**A look at minimum direct gap, ionisation energy and surface energy across films that contain sulfur**

We calculated minimum direct gap, ionisation energy and surface energy for 7 films that contain sulfur with PBEsol, using Quantum ESPRESSO, and put the results in the table below.

\begin{tabular}{lrrrrr}
\hline
crystal & crystal structure & film & minimum direct gap (eV) & ionisation energy (eV) & surface energy (J/m²) \\
\hline
BaS(110) & rock salt & 9.1 Å & 2.16 & 3.9 & 0.688 \\
LaYS3(11-20) & P3m1 & 9.0 Å & 2.27 & 4.9 & 0.667 \\
BaSeS(010) & Cc & 9.6 Å & 1.38 & 4.4 & 0.554 \\
AlGaS3(010) & Cm & 3.6 Å & 1.38 & 5.6 & 0.422 \\
TiCu4S4(001) & I-42m & 10.5 Å & 1.29 & 5.6 & 0.341 \\
Zn4CdSe4S(100) & Imm2 & 4.0 Å & 2.34 & 5.8 & 0.340 \\
SnPb4Se3S2(11-20) & R-3m & 4.2 Å & 1.40 & 4.6 & 0.260 \\
\hline
\end{tabular}

Zn4CdSe4S(100) has the largest minimum direct gap here, 2.34 eV. At the other end is TiCu4S4(001), with 1.29 eV. Between surface energy and minimum direct gap there's no clear relation in this table. With surface energy at 0.341 J/m² and 0.340 J/m², TiCu4S4(001) and Zn4CdSe4S(100) are practically twins there, but not in minimum direct gap, where they have 1.29 eV and 2.34 eV.